## Surface energy and mean nearest-neighbour distance of films that contain ruthenium

The table lists the surface energy and mean nearest-neighbour distance of 9 films that contain ruthenium, calculated with PET-MAD-S 1.6 in UPET 0.3.1.

| crystal | crystal structure | film | surface energy (J/m²) | mean nearest-neighbour distance (Å) |
|---|---|---|---|---|
| ThRu2B2(001) | Fddd | 10.0 Å | 2.242 | 2.187 |
| RuWP2(010) | Pmn2_1 | 5.8 Å | 2.383 | 2.398 |
| Ru2SiC(100) | P2_1 | 4.4 Å | 2.003 | 2.038 |
| Ru2SiGe(001) | P2_1 | 14.5 Å | 2.353 | 2.399 |
| RuMo(11-20) | WC type | 9.7 Å | 2.826 | 2.617 |
| IrRu(100) | C2/m | 8.8 Å | 2.490 | 2.611 |
| Ru2N(11-20) | R-3m | 5.5 Å | 1.315 | 1.883 |
| BaRu2As2(101) | I4/mmm | 7.9 Å | 1.332 | 2.591 |
| RuP(100) | Pnma | 8.2 Å | 2.256 | 2.290 |

Crystals with a larger mean nearest-neighbour distance mostly had a higher surface energy as well. Against this tendency, the surface energy of BaRu2As2(101) (1.332 J/m²) was lower than that of RuP(100) (2.256 J/m²), even though its mean nearest-neighbour distance was larger (2.591 Å against 2.290 Å). Although IrRu(100) and BaRu2As2(101) were nearly matched in mean nearest-neighbour distance (2.611 Å against 2.591 Å), the surface energy came out at 2.490 J/m² for IrRu(100) and 1.332 J/m² for BaRu2As2(101).